## Calculated electron affinity, ionisation energy and band gap for films with (010) faces that contain oxygen

The electron affinity, ionisation energy and band gap of 10 films with (010) faces that contain oxygen are tabulated below. I obtained them from calculations with PBE, carried out in GPAW.

| crystal | crystal structure | film | electron affinity (eV) | ionisation energy (eV) | band gap (eV) |
|---|---|---|---|---|---|
| TaVO5(010) | P2_1/m | 9.4 Å | 5.264 | 6.414 | 1.15 |
| ZnAg2SnO4(010) | C2/m | 6.4 Å | 4.964 | 5.409 | 0.45 |
| HfTiO4(010) | Pc | 15.0 Å | 4.357 | 7.260 | 2.90 |
| HfSnO4(010) | P2_1/m | 7.0 Å | 4.336 | 7.164 | 2.83 |
| Sr2ZnWO6(010) | P2_1/c | 11.4 Å | 3.566 | 5.747 | 2.18 |
| Mg2ZnO3(010) | Immm | 8.5 Å | 2.641 | 5.054 | 2.41 |
| HfO2(010) | P2_1/c | 7.8 Å | 1.903 | 3.761 | 1.86 |
| Cs2CuAgO2(010) | C2/m | 8.9 Å | 1.769 | 2.625 | 0.86 |
| ZrO2(010) | – | 8 Å, Zr at the surface | 1.670 | 3.687 | 2.02 |
| Cs3ClO(010) | Pnma | 9.0 Å | 1.115 | 2.288 | 1.17 |

The data show a positive link between ionisation energy and electron affinity, although some crystals may not follow it. An example against the trend: HfTiO4(010) has a higher ionisation energy than TaVO5(010), 7.260 eV compared with 6.414 eV, and still a smaller electron affinity, 4.357 eV compared with 5.264 eV. HfSnO4(010) and ZnAg2SnO4(010) do not follow the tendency either. With 7.164 eV against 5.409 eV, HfSnO4(010) has the higher ionisation energy, but its electron affinity is smaller, at 4.336 eV compared with 4.964 eV for ZnAg2SnO4(010). I find the highest ionisation energy for HfTiO4(010), 7.260 eV, and the lowest ionisation energy for Cs3ClO(010), 2.288 eV. Averaged over the 3 crystals that contain hafnium, the ionisation energy is 6.062 eV, against 4.461 eV for the rest.